## Status of the elastic constant C44 and Young's modulus calculations for crystals that contain indium

This report covers 11 crystals that contain indium. For each of them I calculated the elastic constant C44 and Young's modulus with r2SCAN in the unnamed plane-wave code, and the table gives the values.

```
crystal,C44 (GPa),Young's modulus (GPa)
Ga2InN3 (P-3m1),119.8,317.60
AlGa3In2N6 (P3m1),67.4,218.85
Ga3InP4 (P3m1),39.7,121.74
GaInAs2 (P-4m2),46.4,91.28
Ga3InN4 (P3m1),74.7,232.92
InS (rock salt),18.7,34.09
InAgS2 (R-3m),9.1,55.71
InCuO2 (P6_3/mmc),18.8,108.59
GaInCdSe4 (I-4),25.9,47.69
ScAlIn2O6 (P-6m2),88.0,200.32
GaInSe3 (P6_3/mmc),31.4,57.44
```

As far as I can see, the elastic constant C44 tends to follow the Young's modulus: where the Young's modulus is higher, the elastic constant C44 is usually higher too. I note an exception in InCuO2 compared with GaInSe3: its Young's modulus is higher (108.59 GPa versus 57.44 GPa), while its elastic constant C44 is lower (18.8 GPa versus 31.4 GPa).